## Table of calculated maximum atomic spin moment and maximum gap near the Fermi level for point defects in crystals that contain oxygen

The following table summarizes the maximum atomic spin moment and maximum gap near the Fermi level calculated for 11 point defects in crystals that contain oxygen, where every calculation used r2SCAN in GPAW 26.7.0. Prior to these calculations, all structures were relaxed with PBEsol.

| crystal | crystal structure | defect | max. spin moment of an atom (μB) | max. gap near the Fermi level (eV) |
|---|---|---|---|---|
| YAgO2 | P6_3/mmc | Cl-doped, cell of 32 atoms | 0.12 | 2.083 |
| PbTiO3 | P4mm | 25% Ga | 0.33 | 0.882 |
| RbYO2 | R-3m | Ca-doped, cell of 28 atoms | 0.07 | 4.202 |
| LiTaO3 | R3c | 16.7% N | 0.29 | 1.507 |
| ScNbGe2O8 | I-4 | Nb-on-Ge antisite (site 1 of 2), cell of 24 atoms | 0.39 | 2.976 |
| Ba2TiPbO6 | Fm-3m | 16.7% N | 0.32 | 0.476 |
| MgV2O6 | C2/m | P-doped, cell of 54 atoms | 0.83 | 1.271 |
| Hf2SiSnO8 | Imm2 | Hf vacancy (site 2 of 2), cell of 23 atoms | 0.40 | 2.101 |
| BaSrMgTeO6 | F-43m | 16.7% N | 0.30 | 0.523 |
| NaCoO2 | R-3m | Co vacancy, cell of 27 atoms | 0.35 | 0.879 |
| CO2 | Ima2 | 12.5% P | 0.36 | 1.901 |

The largest maximum atomic spin moment in the table is found for P-doped MgV2O6, at 0.83 μB, and the smallest for Ca-doped RbYO2, at 0.07 μB. Comparing the maximum atomic spin moment with the maximum gap near the Fermi level, we find no clear trend in this table.